Computed band gap and effective electron mass of crystals of space group R3

For 6 crystals of space group R3 I computed band gap and effective electron mass at the revPBE level in GPAW. The table gives the values. Before these calculations, I had relaxed the crystal structures with PBEsol. The column with the mean atomic mass comes from the formulas, not from the calculations.

```
crystal,mean atomic mass (u),band gap (eV),electron mass (mₑ)
Sc3BiO6,44.0,3.10,1.32
Zn2GeSnO6,41.8,1.39,0.20
Na2TiMoO6,28.6,1.98,1.13
Sc2AlBiO6,42.2,2.59,0.89
NaLiTiMoO6,27.0,2.37,1.41
Cd2GeSnO6,51.2,0.85,0.15
```

The largest band gap in the table belongs to Sc3BiO6 (3.10 eV), the smallest to Cd2GeSnO6 (0.85 eV). Crystals with a larger band gap mostly have a larger effective electron mass as well. This does not hold for Sc3BiO6 and NaLiTiMoO6. Although Sc3BiO6 has the larger band gap (3.10 eV against 2.37 eV), its effective electron mass of 1.32 mₑ is smaller than that of NaLiTiMoO6, 1.41 mₑ.

Measured band gaps are usually larger than those calculated with revPBE.